None of the values below were measured. The formation energies of these 12 crystals of space group P3m1 were calculated with PBE+D3(BJ) in VASP. Mean atomic mass comes straight from the formula rather than from the calculations.

```
crystal       formation energy (eV/atom)  mean atomic mass (u)
NbFeW2S8                          -0.852                    64
Pt4TeSe3S4                         0.044                   106
Zr2Pt2Se7S                        -0.892                    96
Hf2W2TeSe7                        -0.744                   117
HfNb2SnS8                         -1.082                    62
ZrHf2Se3S3                        -1.508                    87
Ge2SeS3                           -0.282                    53
InB5P2N4                           0.084                    24
ZrNbSn4Se6S6                      -0.666                    74
NbW3Se6S2                         -0.705                    99
TaW2SnSe3S5                       -0.623                    89
SbAs2Te3                          -0.033                   109
```

Looking at formation energy alone, InB5P2N4 leads with 0.084 eV/atom, and ZrHf2Se3S3 trails with -1.508 eV/atom. Whatever connection there may be between mean atomic mass and formation energy, it does not show up in these numbers. On average, the formation energy comes to -1.111 eV/atom for the 3 crystals that contain hafnium, and to -0.436 eV/atom for the rest.